Work function, density of states near the Fermi level and surface energy of films that contain copper

The table below lists the work function, density of states near the Fermi level and surface energy of 8 films that contain copper, all calculated with PBEsol in GPAW 26.7.0.

```
crystal,crystal structure,film,work function (eV),DOS within 0.2 eV of the Fermi level (states/eV per atom),surface energy (J/m²)
CuBi(11-20),NiAs type,8.7 Å,4.27,0.346,0.701
Al2CuIr(10-10),P6_3mc,10.8 Å,4.24,0.337,2.159
ZrCu2P2(0001),P-3m1,12.2 Å,4.62,0.183,0.802
CuO(101),P4_2/mmc,12.6 Å,5.47,0.594,0.759
Al2CuRu(110),P4/mmm,6.4 Å,4.81,0.419,1.823
CoCu3(111),Cu3Au type,4.1 Å,4.94,1.223,1.787
CuIr2(101),I4/mcm,7.1 Å,4.80,1.104,1.492
CuAg2Sn(010),P2_1/m,6.8 Å,4.56,0.331,0.862
```

At the top end of the work function range sits CuO(101) with 5.47 eV, and at the bottom end sits Al2CuIr(10-10) with 4.24 eV. A larger work function mostly comes with a higher density of states near the Fermi level in this table, though not in every case.

Exceptions exist. For ZrCu2P2(0001), the work function is 4.62 eV and the density of states near the Fermi level 0.183 states/eV per atom, for CuBi(11-20) they are 4.27 eV and 0.346 states/eV per atom, so the work function of ZrCu2P2(0001) is larger while its density of states near the Fermi level is lower. Al2CuRu(110) and CuIr2(101) have nearly the same work function (4.81 eV and 4.80 eV), but their density of states near the Fermi level differs clearly: 0.419 states/eV per atom against 1.104 states/eV per atom.